### Effective hole mass, formation energy, effective electron mass and band gap of crystals that contain strontium

Using SIESTA 5.4.2 with vdW-DF-C09, the effective hole mass, formation energy, effective electron mass and band gap were calculated for 8 crystals that contain strontium. The table shows the results.

<table>
<tr><th>crystal</th><th>hole mass (mₑ)</th><th>formation energy (eV/atom)</th><th>electron mass (mₑ)</th><th>band gap (eV)</th></tr>
<tr><td>Sr4Ca4Ge3Sn (Pm)</td><td>0.361</td><td>-0.7717</td><td>0.2</td><td>0.4</td></tr>
<tr><td>SrHfSnPbO6 (P4/mmm)</td><td>1.473</td><td>-2.6172</td><td>0.4</td><td>1.6</td></tr>
<tr><td>Sr2PbO4 (I4/mmm)</td><td>1.454</td><td>-2.2125</td><td>0.4</td><td>1.1</td></tr>
<tr><td>SrZrSnPbO6 (P4/mmm)</td><td>1.458</td><td>-2.5812</td><td>0.4</td><td>1.6</td></tr>
<tr><td>Sr2SiO4 (I4/mmm)</td><td>1.134</td><td>-3.1716</td><td>0.5</td><td>4.2</td></tr>
<tr><td>Ba2SrTi3O9 (Cm)</td><td>1.134</td><td>-3.5299</td><td>0.7</td><td>2.0</td></tr>
<tr><td>Sr3Li4PbN4 (I-42m)</td><td>2.243</td><td>-0.6524</td><td>1.1</td><td>0.7</td></tr>
<tr><td>SrCaZnWO6 (Pc)</td><td>0.925</td><td>-2.8909</td><td>2.0</td><td>3.1</td></tr>
</table>

On the whole, the formation energy is lower where the band gap is larger. The tendency does not hold for Sr2SiO4 and Ba2SrTi3O9: Sr2SiO4 has the larger band gap, 4.2 eV against 2.0 eV, but a higher formation energy, -3.1716 eV/atom against -3.5299 eV/atom. Of all the crystals listed, Sr3Li4PbN4 has the highest formation energy (-0.6524 eV/atom) and Ba2SrTi3O9 the lowest (-3.5299 eV/atom).